Below are the mean nearest-neighbour distance and formation energy of 11 crystals of space group R-3m that contain oxygen. They were calculated, not measured. The method was SevenNet-l3i5, and the program was SevenNet. The mean atomic mass is not a result of the calculations. It follows from the formula. Calculations of this kind leave open whether each crystal can be made. Some of the crystals exist only on paper.

| crystal | mean atomic mass (u) | mean nearest-neighbour distance (Å) | formation energy (eV/atom) |
|---|---|---|---|
| Mg5Zn2O7 | 26.02 | 2.13 | -2.30 |
| Zr4HfO10 | 46.89 | 2.22 | -3.32 |
| Cs2O | 93.94 | 2.90 | -0.99 |
| La3LuZr4O14 | 53.66 | 2.17 | -3.45 |
| LaTaSe2O2 | 84.97 | 2.51 | -1.71 |
| LaTaS2O2 | 69.33 | 2.44 | -1.86 |
| LaTaTe2O2 | 101.18 | 2.64 | -1.49 |
| CuScO2 | 35.12 | 1.91 | -2.38 |
| NaCdO2 | 41.85 | 2.34 | -0.98 |
| Sc3Zn2AlO8 | 30.04 | 2.01 | -2.80 |
| TiSiO4 | 23.32 | 1.70 | -2.91 |

The table shows a tendency. A higher formation energy usually comes with a larger mean nearest-neighbour distance. CuScO2 and Zr4HfO10 go against this tendency. CuScO2 has the higher formation energy, -2.38 eV/atom against -3.32 eV/atom. Yet its mean nearest-neighbour distance is smaller, 1.91 Å against 2.22 Å.